**Crystals that contain platinum: computed Debye temperature, Young's modulus and Fermi velocity**

We calculate the Debye temperature, Young's modulus and Fermi velocity of 9 crystals that contain platinum with PBEsol, using Quantum ESPRESSO 7.5, and collect the results in the table below.

| crystal | structure | elastic Debye temperature (K) | Young's modulus (GPa) | mean Fermi velocity (×10⁵ m/s) |
|---|---|---|---|---|
| ZnNiPt2 | P4/mmm | 314 | 213.9 | 3.4 |
| PtRu2 | CdI2 type | 455 | 438.5 | 5.2 |
| Ti2PtW | P4/mmm | 350 | 231.4 | 4.0 |
| VPt | Pmma | 413 | 340.4 | 3.3 |
| PtW | Pmma | 378 | 425.8 | 4.0 |
| ScPt3 | Cu3Au type | 340 | 284.1 | 4.0 |
| VPt2 | Immm | 383 | 347.8 | 4.7 |
| VPt | P4/mmm | 452 | 399.4 | 4.7 |
| PdPtGe | I-4m2 | 250 | 125.1 | 9.8 |

Among the crystals, PtRu2 reaches the highest Debye temperature with 455 K, while PdPtGe shows the lowest Debye temperature with 250 K. The Debye temperature and the Young's modulus tend to move together: where the Debye temperature is higher, the Young's modulus is usually higher too. VPt (Pmma) departs from this tendency. Its Debye temperature is higher than that of PtW (413 K against 378 K), but its Young's modulus is lower (340.4 GPa against 425.8 GPa). The mean Debye temperature is 416 K among the 3 crystals that contain vanadium and 348 K among the others.